The table holds calculated mean nearest-neighbour distance, band gap and lattice parameter c for 8 crystals of space group P31m that contain tin. The method was r2SCAN, and the program was VASP. The mean atomic mass does not come from the calculations. It is found from the formula alone.

| crystal | mean nearest-neighbour distance (Å) | mean atomic mass (u) | band gap (eV) | c (Å) |
|---|---|---|---|---|
| Si6SnC5 | 1.85 | 28.9 | 0.95 | 5.5220 |
| GeSn6C5 | 2.23 | 70.4 | 0.37 | 6.0460 |
| SiSn5C6 | 2.05 | 57.8 | 1.73 | 5.6986 |
| Si5Ge4Sn3 | 2.47 | 65.6 | 0.00 | 6.7720 |
| SiGe8Sn3 | 2.51 | 80.4 | 0.00 | 6.8613 |
| Si5SnC6 | 1.90 | 27.6 | 2.81 | 5.1713 |
| Si5Sn | 2.39 | 43.2 | 0.42 | 6.5557 |
| SiGe6Sn5 | 2.54 | 88.1 | 0.00 | 7.0015 |

As a rule, the band gap is smaller in the crystals whose lattice parameter c is larger. The rule is not strict. Not every pair follows the trend. Take SiSn5C6 and Si6SnC5, with a lattice parameter c of 5.6986 Å and 5.5220 Å. The band gap values are 1.73 eV and 0.95 eV. So the band gap of SiSn5C6 is larger, against the trend. On average, the band gap is 0.09 eV for the crystals that contain germanium, of which there are 4. It is 1.48 eV for the rest.